### Results for crystals of space group P4/nmm that contain mercury: lattice parameter a, formation energy and density

The table that follows gives calculated values of lattice parameter a, formation energy and density for 7 crystals of space group P4/nmm that contain mercury. All calculations were run in the unnamed plane-wave code with r2SCAN.

| crystal | a (Å) | formation energy (eV/atom) | density (g/cm³) |
|---|---|---|---|
| CaHgBiF | 4.400 | −1.6262 | 8.399 |
| NaGdInHg | 5.184 | −0.3784 | 8.133 |
| NaEuInHg | 5.277 | −0.4064 | 7.433 |
| NaScInHg | 4.960 | −0.3143 | 7.069 |
| NaHgP | 4.367 | −0.1571 | 6.285 |
| NaSrInHg | 5.373 | −0.3642 | 6.058 |
| KNaInHg | 5.022 | −0.1198 | 5.058 |

In this set, knowing the lattice parameter a of a crystal says little about its formation energy. The lattice parameter a ranges from 4.367 Å for NaHgP to 5.373 Å for NaSrInHg.